Using VASP with PBE+D3(BJ), band gap, volume per atom and effective electron mass were computed for 9 crystals that contain oxygen, and these values make up the table below. Mean atomic masses need no calculation of this kind, since they follow from the formula.

<table>
<tr><th>crystal</th><th>band gap (eV)</th><th>volume per atom (Å³)</th><th>electron mass (mₑ)</th><th>mean atomic mass (u)</th></tr>
<tr><td>NaBH4O4 (P2_1/c)</td><td>5.14</td><td>8.56</td><td>0.5</td><td>10.18</td></tr>
<tr><td>AlH3O3 (P2_1/c)</td><td>5.61</td><td>7.20</td><td>0.4</td><td>11.14</td></tr>
<tr><td>ZnBe10CdO12 (P1)</td><td>3.31</td><td>7.92</td><td>0.6</td><td>19.16</td></tr>
<tr><td>AgSbH4O4 (P2/m)</td><td>0.82</td><td>10.84</td><td>0.6</td><td>29.77</td></tr>
<tr><td>CaZnO2 (I4_1/amd)</td><td>2.40</td><td>11.87</td><td>0.3</td><td>34.36</td></tr>
<tr><td>Al2BiPO8 (P222)</td><td>1.53</td><td>15.49</td><td>0.9</td><td>35.16</td></tr>
<tr><td>ZrHfSi2O8 (Amm2)</td><td>2.74</td><td>11.11</td><td>0.4</td><td>37.82</td></tr>
<tr><td>MgSnO3 (P4mm)</td><td>1.25</td><td>13.90</td><td>0.2</td><td>38.20</td></tr>
<tr><td>Bi4BrCl3O4 (Amm2)</td><td>2.49</td><td>19.24</td><td>0.4</td><td>90.51</td></tr>
</table>

At the top of the range stands Bi4BrCl3O4, with a volume per atom of 19.24 Å³. At the bottom stands AlH3O3, with 7.20 Å³. Next, set volume per atom against mean atomic mass. On the whole, the crystals with a larger volume per atom are those with a higher mean atomic mass. Compare NaBH4O4 with AlH3O3. With 8.56 Å³ against 7.20 Å³, NaBH4O4 has the larger volume per atom, and still its mean atomic mass is lower: 10.18 u against 11.14 u. If only the 3 crystals that contain hydrogen are taken, the mean volume per atom is 8.87 Å³. Without them it is 13.25 Å³.